Results for point defects in crystals that contain niobium, density of states near the Fermi level, change in volume per atom and substitution energy

Below are the density of states near the Fermi level, change in volume per atom and substitution energy for 6 point defects in crystals that contain niobium, calculated with PBEsol as implemented in the unnamed code.

| crystal | crystal structure | defect | DOS within 0.4 eV of the Fermi level (states/eV per atom) | change in volume (%) | substitution energy (eV) |
|---|---|---|---|---|---|
| Ta2Nb4C3 | Cm | W-doped, cell of 27 atoms | 0.41 | -0.7 | 0.48 |
| Nb2C | CdI2 type | O-doped, cell of 27 atoms | 0.47 | -0.1 | -2.09 |
| Nb3Te | Pm-3n | Se-doped, cell of 32 atoms | 0.52 | -1.0 | 0.11 |
| NbN | WC type | Mo-doped, cell of 36 atoms | 0.11 | -0.4 | 1.28 |
| TaNb3Al12 | P2/m | Ni-doped, cell of 32 atoms | 0.37 | -0.6 | 0.99 |
| Nb | bcc | Cr-doped, cell of 32 atoms | 1.38 | -1.1 | 0.41 |

O-doped Nb2C has the largest change in volume per atom in the table at -0.1 %, while Cr-doped Nb has the smallest at -1.1 %. As a rough rule in this table, the density of states near the Fermi level is lower for crystals whose change in volume per atom is larger, although not every pair follows it. The trend breaks for O-doped Nb2C relative to Ni-doped TaNb3Al12, where a larger change in volume per atom (-0.1 % rather than -0.6 %) comes with a density of states near the Fermi level that is higher, namely 0.47 states/eV per atom rather than 0.37 states/eV per atom. For all of these, the defects are neutral and the energies are referenced to atoms exchanged with the pure elements.